For 17 crystals that contain tin I have put together the density and volume per atom below. None of these numbers are measured. They come from PBE calculations run in the unnamed code. I should add that the mean atomic mass was not calculated in the runs. You get it from the formula alone. Keep in mind that PBE tends to overestimate volumes a little, which makes the densities slightly too low.

```
crystal	structure	density (g/cm³)	volume per atom (Å³)	mean atomic mass (u)
SnTe	wurtzite	4.92	41.52	123.16
Sn2Te	P-3m1	5.50	36.70	121.67
TiSn2Te3	P4mm	5.10	36.28	111.35
ZrSnTe3	cubic perovskite	5.60	35.16	118.55
Sn2Sb3Te2	R-3m	6.56	31.02	122.56
SnPb3Se4	I4/mmm	7.42	29.53	132.02
MoSn	zinc blende	6.08	29.31	107.33
Sn3Se2	R-3c	5.98	28.57	102.81
Sn2TeO3	P4/mmm	4.12	27.75	68.84
PrSn3	Cu3Au type	7.87	26.22	124.26
Sn3TeO2	P6/mmm	5.77	24.74	85.95
Ge3SnSe4	P4/mmm	5.62	24.09	81.56
HfAg2Sn2	I4/mmm	9.20	22.81	126.33
Ca3Sn3N2	P-3m1	4.63	22.59	63.05
Si2Sn	F-43m	4.40	22.01	58.29
SnO2	F-43m	4.10	20.36	50.24
TiSn2O6	C2/m	5.61	12.55	42.36
```

As a rough guide, the crystals whose density is higher are mostly also the ones whose mean atomic mass is higher. Compare Sn3Se2 with SnTe: the density is 5.98 g/cm³ for Sn3Se2 and 4.92 g/cm³ for SnTe, so Sn3Se2 has the higher density. Even so, its mean atomic mass of 102.81 u is lower than the 123.16 u of SnTe. You might expect the crystal with heavier atoms to be denser, but SnTe is the less dense one. Its atoms occupy 41.52 Å³ each, compared with 28.57 Å³ in Sn3Se2. As density is mean atomic mass divided by volume per atom, the larger volume is what tips the balance. Another pair that does not fit is Sn3TeO2 and Sn2Te. Although Sn3TeO2 has the higher density, at 5.77 g/cm³ versus 5.50 g/cm³, its mean atomic mass is lower: 85.95 u against 121.67 u for Sn2Te. Sn2Te is less dense than Sn3TeO2 even with its heavier atoms. The whole explanation is volume: Sn2Te has 36.70 Å³ per atom, Sn3TeO2 has 24.74 Å³. Density being mean atomic mass over volume per atom, the larger volume decides it. Although Ge3SnSe4 and TiSn2O6 hardly differ in density (5.62 g/cm³, 5.61 g/cm³), they differ clearly in mean atomic mass (81.56 u, 42.36 u). The density is highest for HfAg2Sn2 (9.20 g/cm³) and lowest for SnO2 (4.10 g/cm³).